Crystals that contain antimony: Fermi velocity and density of states near the Fermi level

We calculated Fermi velocity and density of states near the Fermi level for 8 crystals that contain antimony with RPBE, using GPAW 26.7.0, and put the results in the table below. Before any of this, the crystal structures were relaxed using PBEsol. Just to be clear, the mean atomic mass comes from the formula, not from the calculations.

```
crystal   structure  mean atomic mass (u)  mean Fermi velocity (×10⁵ m/s)  DOS within 0.2 eV of the Fermi level (states/eV per atom)
B2SbN           R3m                  39.3                           4.620                                                      0.204
GaInSbN        Pmm2                  80.1                           7.535                                                      0.284
AgSbTe2        R-3m                 121.2                           6.892                                                      0.268
CuSbS2         R-3m                  62.4                           4.514                                                      0.151
GaSbAs2       P-4m2                  85.3                           5.474                                                      0.452
PdPtSnSb       P3m1                 135.5                           7.106                                                      0.442
CdSnSb2         R3m                 118.7                           4.499                                                      0.204
AuSbS2         R-3m                  95.7                           6.949                                                      0.283
```

Roughly speaking, crystals with a higher density of states near the Fermi level tend to have a higher Fermi velocity too. It doesn't hold for GaSbAs2 compared with GaInSbN. Its density of states near the Fermi level is higher (0.452 states/eV per atom against 0.284 states/eV per atom), yet its Fermi velocity, at 5.474 ×10⁵ m/s, is lower than that of GaInSbN, at 7.535 ×10⁵ m/s. The highest Fermi velocity in the table belongs to GaInSbN, at 7.535 ×10⁵ m/s, and the lowest to CdSnSb2, at 4.499 ×10⁵ m/s.